# Table of net spin moments per atom for crystals of four elements

The following table covers 9 crystals of four elements. Their net spin moments per atom are not measured values but results of r2SCAN calculations that I carried out with VASP 6.6.1. The structures used here had previously been relaxed with PBE+U. The mean atomic mass in the table is not a result of the calculations but follows from the chemical formula.

```
crystal,structure,net moment per atom (μB),mean atomic mass (u)
CsK7Fe2O6,C2/m,0.50,38.4
CoNiAg2F7,C2/m,0.36,42.4
CsMnBe3F9,P-6c2,0.36,27.6
Na2VMo2O8,P-1,0.23,32.1
Ba5V3Ni2O15,P-3m1,0.12,47.9
Sr3NiBiO6,C2/c,0.09,57.0
LiCo2P2O8,C2,0.00,24.2
K3CdFe2F9,P4/mmm,0.00,34.2
CoAgSiO4,C222_1,0.00,37.0
```

I find no clear connection between the net spin moment per atom and the mean atomic mass of these crystals.